Here we look at 11 thorium vacancies. For each one, the density of states near the Fermi level and maximum shift of a host atom were computed with PBEsol, using the unnamed code, and the results are collected in the table.

| crystal | crystal structure | defect | DOS within 0.4 eV of the Fermi level (states/eV per atom) | max. shift of a host atom (Å) |
|---|---|---|---|---|
| ThSb2 | Cmme | Th vacancy, +1.5% biaxial strain in the (110) plane, cell of 23 atoms | 0.7 | 0.048 |
| ThRu2Ge2 | I4/mmm | Th vacancy, cell of 24 atoms | 0.6 | 0.071 |
| Th2Co17 | R-3m | Th vacancy, cell of 37 atoms | 1.2 | 0.099 |
| ThSi | P6_3/mmc | Th vacancy, cell of 31 atoms | 0.9 | 0.099 |
| ThAl2Au2 | P4/nmm | Th vacancy, cell of 29 atoms | 0.5 | 0.113 |
| ThSc3As4 | Pm-3m | Th vacancy, cell of 31 atoms | 0.3 | 0.118 |
| ThCu2 | P6/mmm | Th vacancy, cell of 35 atoms | 0.7 | 0.140 |
| ThGaSi | I-4m2 | Th vacancy (next to 4 Ga and 8 Si), cell of 29 atoms | 0.6 | 0.196 |
| Th3HfPd12 | P-3m1 | Th vacancy (site 1 of 2), cell of 31 atoms | 0.3 | 0.236 |
| ThAu | Cmcm | Th vacancy, +1.5% biaxial strain in the (001) plane, cell of 23 atoms | 1.1 | 0.243 |
| Th3Al2 | P4/mbm | Th vacancy (6-fold site), cell of 29 atoms | 1.1 | 0.436 |

Start by finding the ends of the range. The Th vacancy in Th3Al2 has the largest maximum shift of a host atom in the table, 0.436 Å, and the Th vacancy in ThSb2 has the smallest maximum shift of a host atom, 0.048 Å. For maximum shift of a host atom and density of states near the Fermi level, this table shows no clear relation.